### Table of net spin moments per atom: crystals that contain nitrogen

The table gives net spin moments per atom for 15 crystals that contain nitrogen, calculated with LDA in Quantum ESPRESSO. The structures used here were relaxed in advance at the PBEsol level. The mean atomic mass comes from the formula, not from the calculations.

```
crystal     structure  mean atomic mass (u)  net moment per atom (μB)
CrN         rock salt                    33                     0.764
TiCrCN             Cm                    31                     0.000
TiVCrN3         P-3m1                    32                     0.000
Ba3Sr3V2N6        P-6                    61                     0.022
TaCrN2            P-6                    65                     0.251
GaCo2NiN       P4/mmm                    52                     0.257
Ti2Ta3N5        P-6m2                    71                     0.000
NbCr2N3          Immm                    40                     0.701
Mn3PtN           R-3m                    75                     0.001
KVCuN2          P-4m2                    36                     0.016
CrN            I4/mmm                    33                     0.000
NbCrN2         P4/mmm                    43                     0.566
TiCrWN3         P-3m1                    54                     0.300
ZrHf2Cr2N5        R3m                    62                     0.430
Fe4Co4N        I4/mmm                    53                     1.715
```

Knowing the net spin moment per atom of a crystal in this table says little about its mean atomic mass.

Some of these crystals exist only on paper. Calculations of this sort do not show whether they can all be made.